This table reports calculated surface energy and mean nearest-neighbour distance for 11 films that contain molybdenum. The calculations were made with MACE-MPA-0 in MACE.

| crystal | crystal structure | film | surface energy (J/m²) | mean nearest-neighbour distance (Å) |
|---|---|---|---|---|
| WMo(010) | Cmmm | 13.5 Å | 3.03 | 2.7103 |
| W5Mo2(100) | Fmmm | 6.3 Å | 3.88 | 2.6660 |
| W4Mo(110) | C2/m | 8.5 Å | 3.59 | 2.6587 |
| Al3Ru4Mo(100) | I4/mmm | 10.6 Å | 2.41 | 2.5838 |
| Co3Mo(0001) | P6_3/mmc | 4.0 Å | 2.41 | 2.4852 |
| Cr2MoSi6(001) | C222 | 19.3 Å | 1.69 | 2.4697 |
| Mo2AsP(100) | Pmn2_1 | 5.0 Å | 1.67 | 2.4184 |
| MoP(10-10) | NiAs type | 8.3 Å | 1.65 | 2.3946 |
| MoAsP(010) | Cmc2_1 | 5.7 Å | 0.76 | 2.3921 |
| FeMoP(100) | Pnma | 8.8 Å | 2.72 | 2.3077 |
| Mo3P2C(10-10) | R32 | 6.2 Å | 2.04 | 2.2025 |

A larger mean nearest-neighbour distance usually goes together with a higher surface energy in this table. Cr2MoSi6(001) does not fit this tendency: its mean nearest-neighbour distance is larger than that of FeMoP(100) (2.4697 Å against 2.3077 Å), yet its surface energy is lower (1.69 J/m² against 2.72 J/m²).